## Minimum direct gaps of crystals of space group R3m

The table lists the minimum direct gaps of 10 crystals of space group R3m, calculated with PBE in CP2K. The geometries are those obtained from an earlier relaxation with LDA. The mean atomic mass is not a calculated result but follows directly from the chemical formula.

| crystal | mean atomic mass (u) | minimum direct gap (eV) |
|---|---|---|
| Ga2AsP | 61.34 | 1.163 |
| TiSi3O8 | 21.68 | 4.433 |
| HgPbTeS | 141.86 | 0.377 |
| Al2AsP | 39.96 | 2.224 |
| Hf2AgIrSn2 | 149.08 | 1.262 |
| Zn5Se2S3 | 58.10 | 1.655 |
| In2AsP | 83.88 | 0.183 |
| Zn3Cd2Se2S3 | 67.51 | 1.223 |
| Sc3GaInN5 | 38.94 | 1.728 |
| ScNbCo2Sb2 | 83.21 | 1.226 |

Among the listed crystals, the minimum direct gap of TiSi3O8 is largest and that of In2AsP is smallest, with 4.433 eV and 0.183 eV respectively. In general, a higher mean atomic mass goes with a smaller minimum direct gap in this table, although the relation does not hold for every pair.

One deviation is found for Hf2AgIrSn2 and Ga2AsP. The mean atomic mass is 149.08 u for Hf2AgIrSn2 and 61.34 u for Ga2AsP, while the minimum direct gap is 1.262 eV and 1.163 eV, so the minimum direct gap of Hf2AgIrSn2 is larger despite its higher mean atomic mass. A steady fall of the minimum direct gap is found along the series Al2AsP 2.224 eV, Ga2AsP 1.163 eV, In2AsP 0.183 eV, in which a single element is replaced by the next one down its group.